This table holds the minimum direct gap and electron affinity of 13 films with (110) faces that contain phosphorus, calculated with HSE06 in VASP. Structure relaxation was done earlier, with PBEsol.

<table>
<tr><th>crystal</th><th>crystal structure</th><th>film</th><th>minimum direct gap (eV)</th><th>electron affinity (eV)</th></tr>
<tr><td>BP(110)</td><td>zinc blende</td><td>20.8 Å</td><td>2.283</td><td>4.8</td></tr>
<tr><td>Ga2PN(110)</td><td>–</td><td>8 Å, N at the surface</td><td>0.762</td><td>4.7</td></tr>
<tr><td>Be5Sn5Sb6P4(110)</td><td>–</td><td>11 Å, P at the surface</td><td>0.681</td><td>4.6</td></tr>
<tr><td>AlP(110)</td><td>zinc blende</td><td>11.6 Å</td><td>2.413</td><td>4.3</td></tr>
<tr><td>Ga2SbP(110)</td><td>–</td><td>9 Å, P at the surface</td><td>1.161</td><td>4.1</td></tr>
<tr><td>Al3Sb2P(110)</td><td>–</td><td>13 Å, P at the surface</td><td>1.229</td><td>4.1</td></tr>
<tr><td>Al2AsP(110)</td><td>–</td><td>8 Å, P at the surface</td><td>2.368</td><td>4.1</td></tr>
<tr><td>GaP(110)</td><td>–</td><td>8 Å, P at the surface</td><td>2.533</td><td>3.9</td></tr>
<tr><td>Ga2AsP(110)</td><td>–</td><td>8 Å, As at the surface</td><td>2.276</td><td>3.8</td></tr>
<tr><td>InP(110)</td><td>–</td><td>8 Å, P at the surface</td><td>2.042</td><td>3.7</td></tr>
<tr><td>Ti2Rh2AsP(110)</td><td>–</td><td>8 Å, P at the surface</td><td>0.559</td><td>3.6</td></tr>
<tr><td>YInP2(110)</td><td>–</td><td>8 Å, Y at the surface</td><td>1.314</td><td>3.6</td></tr>
<tr><td>SrCaPBr(110)</td><td>–</td><td>9 Å, Ca at the surface</td><td>1.318</td><td>2.3</td></tr>
</table>

Set side by side, the minimum direct gaps and electron affinities of these crystals show no clear pattern. The minimum direct gap is almost equal for YInP2(110) and SrCaPBr(110), 1.314 eV against 1.318 eV, yet the electron affinity differs clearly, 3.6 eV against 2.3 eV.